We calculate transverse speed of sound, Young's modulus and elastic constant C11 for 13 crystals of space group P3m1 with PET-OMat-S, running UPET 0.3.1, and list the results below.

| crystal | transverse speed of sound (km/s) | Young's modulus (GPa) | C11 (GPa) |
|---|---|---|---|
| Si7PbC8 | 5.651 | 344.9 | 397.51 |
| TaCr2CN2 | 4.559 | 504.2 | 563.38 |
| Si4GeC | 4.213 | 139.9 | 152.80 |
| Ga3InP4 | 3.152 | 103.8 | 125.70 |
| Li18Ga5Si3 | 2.955 | 48.7 | 60.79 |
| MnZn5O6 | 2.752 | 106.5 | 180.28 |
| AlPtIr | 2.437 | 242.7 | 353.56 |
| CuAg2Ru | 2.132 | 127.0 | 240.05 |
| MnZnCd2O4 | 2.101 | 68.6 | 130.83 |
| AlGaBiSb | 2.050 | 58.9 | 73.45 |
| FeCuSbAs | 1.891 | 75.6 | 132.65 |
| Cd3SeS2 | 1.860 | 45.3 | 77.03 |
| ZnCrSe2 | 1.532 | 31.3 | 71.44 |

We see a general tendency for a higher transverse speed of sound to go with a higher Young's modulus. Ga3InP4 and AlPtIr do not fit the tendency. With the higher transverse speed of sound (3.152 km/s against 2.437 km/s), Ga3InP4 still has the lower Young's modulus (103.8 GPa against 242.7 GPa). The 3 crystals that contain carbon have a mean transverse speed of sound of 4.808 km/s. The others average 2.286 km/s. For the transverse speed of sound, Si7PbC8 leads the table with 5.651 km/s, and ZnCrSe2 comes last with 1.532 km/s.